For 12 crystals that contain cadmium I ran PET-OMat-S calculations in UPET 0.3.1. The table gives the resulting mean nearest-neighbour distance, minimum optical phonon frequency and maximum zone-centre phonon frequency without LO shift. Unlike the other columns, the mean atomic mass needs no calculation. The formula gives it.

```
crystal        structure  mean nearest-neighbour distance (Å)  min. optical phonon at Γ (cm⁻¹)  mean atomic mass (u)  max. phonon at Γ, no LO shift (cm⁻¹)
HgCdTe2             P3m1                               2.8758                             24.5                   142                                   130
CdPbTeSe             R3m                               3.0075                             43.5                   132                                   127
BaSrCd4Sb4          P2/m                               3.0367                             41.0                   116                                   128
ScCd2           I4_1/amd                               3.0807                             47.9                    90                                   197
CdCu2PbTeS3           Cm                               2.4216                             48.7                    84                                   263
Mg2BeCd2HgSe6         Pm                               2.5011                             24.7                    80                                   462
CdCu2SnSe3S           Cm                               2.4168                             46.9                    78                                   288
ZnBeCd2Se4          Pmm2                               2.4283                             45.9                    77                                   446
Cd2SnS3            P-3m1                               2.7921                             35.6                    73                                   236
ZnCd3S4            P-43m                               2.4519                             56.3                    66                                   282
Be4CdSe5           I-4m2                               2.2969                             50.4                    54                                   568
Mg2ZnCdO4           P3m1                               2.0152                             59.8                    36                                   604
```

Where the mean nearest-neighbour distance is larger, the maximum zone-centre phonon frequency without LO shift is mostly lower. Mg2BeCd2HgSe6 and CdCu2PbTeS3 go against this. Mg2BeCd2HgSe6 has the larger mean nearest-neighbour distance (2.5011 Å against 2.4216 Å), yet its maximum zone-centre phonon frequency without LO shift is higher: 462 cm⁻¹ against 263 cm⁻¹. The mean nearest-neighbour distance is largest for ScCd2, with 3.0807 Å, and smallest for Mg2ZnCdO4, with 2.0152 Å.